Distance to the site's neighbours and change in volume per atom computed for point defects in crystals that contain niobium

Listed below are the distance to the site's neighbours and change in volume per atom of 11 point defects in crystals that contain niobium. All values were calculated with HSE06 using the unnamed plane-wave code.

| crystal | crystal structure | defect | mean distance to neighbours (Å) | change in volume (%) |
|---|---|---|---|---|
| Nb | bcc | 3.12% Ba | 2.9760 | 2.088 |
| NbB2 | P6/mmm | W-doped, cell of 54 atoms | 2.4219 | -0.316 |
| Nb2Al3Cu | P6_3/mmc | 16.7% Pd | 2.5066 | 0.562 |
| Nb2FePtSn2 | I-42d | P-doped, cell of 24 atoms | 2.7542 | -1.879 |
| NbAu2 | P6/mmm | 8.33% Pt | 2.8327 | -0.850 |
| Nb3S4 | P6_3/m | Mo-doped, cell of 28 atoms | 2.5606 | -0.285 |
| Nb3Pt | Pm-3n | 25% Ni | 2.8239 | -1.463 |
| Nb4Al3 | P6/mmm | Sn-doped, cell of 28 atoms | 2.8677 | 1.167 |
| Nb2AlC | P6_3/mmc | 12.5% Cd | 3.0109 | 1.144 |
| LiNb3O8 | Cmcm | Pb-doped, cell of 48 atoms | 2.2947 | 0.008 |
| Nb2AlMo2C3 | P6_3/mmc | 16.7% P | 2.5627 | 3.680 |

Nb2AlMo2C3 with 16.7% P has the largest change in volume per atom of the table, 3.680 %, and P-doped Nb2FePtSn2 the smallest, -1.879 %. No clear relation between the distance to the site's neighbours and the change in volume per atom is seen in this table. A mean change in volume per atom of 1.638 % is found for the 4 crystals that contain aluminium, compared with -0.385 % for the rest.